Effective electron mass and minimum direct gap of crystals of space group P-1

For 8 crystals of space group P-1, the effective electron mass and minimum direct gap were computed at the r2SCAN+D3(BJ) level with GPAW. The table gives the results. The mean atomic mass is not a result of the calculations. It follows directly from the formula.

```json
[
  {"crystal": "In2Ge4O11", "electron mass (mₑ)": 0.33, "mean atomic mass (u)": 40.9, "minimum direct gap (eV)": 1.64},
  {"crystal": "Ge3Se2S4", "electron mass (mₑ)": 0.34, "mean atomic mass (u)": 56.0, "minimum direct gap (eV)": 0.76},
  {"crystal": "MoTe4Br", "electron mass (mₑ)": 0.44, "mean atomic mass (u)": 114.4, "minimum direct gap (eV)": 1.02},
  {"crystal": "Al2Ge4O11", "electron mass (mₑ)": 0.44, "mean atomic mass (u)": 30.6, "minimum direct gap (eV)": 2.97},
  {"crystal": "PBr2", "electron mass (mₑ)": 1.07, "mean atomic mass (u)": 63.6, "minimum direct gap (eV)": 2.28},
  {"crystal": "PCl2", "electron mass (mₑ)": 1.23, "mean atomic mass (u)": 34.0, "minimum direct gap (eV)": 2.76},
  {"crystal": "SbI3Cl8", "electron mass (mₑ)": 2.01, "mean atomic mass (u)": 65.5, "minimum direct gap (eV)": 1.49},
  {"crystal": "H2C7S6", "electron mass (mₑ)": 2.42, "mean atomic mass (u)": 18.6, "minimum direct gap (eV)": 1.21}
]
```

Knowing the effective electron mass of a crystal here says little about its mean atomic mass. The effective electron mass spans from 0.33 mₑ for In2Ge4O11 to 2.42 mₑ for H2C7S6.